Films that contain tin: density of states near the Fermi level and work function

Each row of the table is one of 8 films that contain tin. The columns give the density of states near the Fermi level and work function from LDA calculations. GPAW 26.7.0 was used for all of them. The crystal structures were relaxed beforehand with r2SCAN.

```
crystal        crystal structure    film  DOS within 0.2 eV of the Fermi level (states/eV per atom)  work function (eV)
Si4SnC(100)                 Imm2   7.1 Å                                                       0.30                5.03
AuSn(110)              CsCl type  14.8 Å                                                       0.44                4.61
InAgSn(11-20)               P3m1   6.9 Å                                                       0.34                4.33
Cu2Sn3(0001)            P6_3/mmc   6.3 Å                                                       0.62                4.28
SrSnP(110)                P4/nmm   9.2 Å                                                       0.26                3.70
SnAs(110)              rock salt  16.2 Å                                                       0.43                4.68
LiPd2Sn(110)             Heusler   6.6 Å                                                       0.45                4.41
PtSn4(110)                  Ccce  11.2 Å                                                       0.42                4.38
```

Compare the density of states near the Fermi level with the work function. No clear pattern connects the two in this table. Of all crystals in the table, Cu2Sn3(0001) has the highest density of states near the Fermi level, at 0.62 states/eV per atom. The lowest density of states near the Fermi level belongs to SrSnP(110), at 0.26 states/eV per atom.